Calculated product of resistivity and mean free path, longitudinal speed of sound, band gap and Young's modulus, crystals of four elements

Below are product of resistivity and mean free path, longitudinal speed of sound, band gap and Young's modulus for 12 crystals of four elements. All numbers come from our own PBEsol calculations in the unnamed plane-wave code.

| crystal | structure | resistivity × mean free path (×10⁻¹⁶ Ω m²) | longitudinal speed of sound (km/s) | band gap (eV) | Young's modulus (GPa) |
|---|---|---|---|---|---|
| SrCuAgGe2 | I-4m2 | 13.62 | 4.3 | 0.0 | 100.27 |
| NbPtIrRu | P4mm | 9.40 | 5.2 | 0.0 | 312.84 |
| TiAlRuW | F-43m | 7.01 | 5.4 | 0.0 | 174.83 |
| TiTaNbRu3 | P4mm | 9.05 | 5.7 | 0.0 | 245.99 |
| Al3CoNiPt | P4mm | 12.12 | 5.8 | 0.0 | 199.33 |
| HfVMoC2 | R3m | 16.89 | 6.6 | 0.0 | 354.19 |
| TaVCN | P-6m2 | 9.20 | 6.6 | 0.0 | 277.98 |
| Hf2NbCN2 | P3m1 | 9.03 | 6.6 | 0.0 | 452.27 |
| TaNbMoP3 | P3m1 | 17.88 | 6.8 | 0.0 | 333.19 |
| HfTaMoC3 | Imm2 | 9.43 | 6.9 | 0.0 | 506.66 |
| ZrHfTiN3 | Imm2 | 7.18 | 7.4 | 0.0 | 418.58 |
| Nb2WCN2 | P3m1 | 38.21 | 7.9 | 0.0 | 577.08 |

The longitudinal speed of sound and the Young's modulus tend to rise together here: a higher longitudinal speed of sound usually comes with a higher Young's modulus. Compare Al3CoNiPt with NbPtIrRu: the longitudinal speed of sound of Al3CoNiPt is higher (5.8 km/s against 5.2 km/s), and still its Young's modulus is lower, at 199.33 GPa against 312.84 GPa.

One more counterexample comes from TaNbMoP3 and Hf2NbCN2. For longitudinal speed of sound, we get 6.8 km/s for TaNbMoP3 and 6.6 km/s for Hf2NbCN2. For Young's modulus, we get 333.19 GPa for TaNbMoP3 and 452.27 GPa for Hf2NbCN2. So TaNbMoP3 has the higher longitudinal speed of sound but the lower Young's modulus. Among these crystals, 5 contain carbon. Their Young's modulus averages 433.64 GPa, while the rest average 255.00 GPa. Band gaps from PBEsol are usually smaller than measured ones.